**Table of maximum atomic spin moment and density of states near the Fermi level: point defects in crystals that contain palladium**

The table below gives the maximum atomic spin moment and density of states near the Fermi level of 10 point defects in crystals that contain palladium. All values were calculated with r2SCAN in the unnamed code. We took the crystal structures from an earlier relaxation with PBE.

```
crystal	crystal structure	defect	max. spin moment of an atom (μB)	DOS within 0.4 eV of the Fermi level (states/eV per atom)
CoNiPdPt	Pmmm	12.5% Al	2.30	0.807
FeCoPd2	Pmmm	Ga-doped, cell of 32 atoms	3.36	0.636
Ni4Pd3	R-3m	16.7% Li	1.03	0.937
MnFePd6	Fm-3m	Pd vacancy, cell of 31 atoms	4.20	0.638
GdPd2P2	I4/mmm	Pt-doped, cell of 25 atoms	7.04	0.289
Fe2Ni2PdPt3	Cmmm	16.7% Au	3.49	0.672
MnCoNiPd	Pmmm	25% Zn	3.80	0.530
FePd	R-3m	Fe-on-Pd antisite, cell of 32 atoms	3.28	0.815
Pd3Ru3Re2	C2/m	Fe-doped, cell of 32 atoms	3.09	1.017
Fe2CoPd	P4/mmm	25% Cu	3.14	0.600
```

- In most cases, the crystals with a higher density of states near the Fermi level are those with a smaller maximum atomic spin moment.
- Compare Fe2Ni2PdPt3 with 16.7% Au with Fe2CoPd with 25% Cu. The density of states near the Fermi level of Fe2Ni2PdPt3 with 16.7% Au is higher (0.672 states/eV per atom against 0.600 states/eV per atom), while its maximum atomic spin moment is larger (3.49 μB against 3.14 μB), contrary to the tendency.
- Of the crystals in the table, Fe-doped Pd3Ru3Re2 has the highest density of states near the Fermi level (1.017 states/eV per atom) and Pt-doped GdPd2P2 the lowest (0.289 states/eV per atom).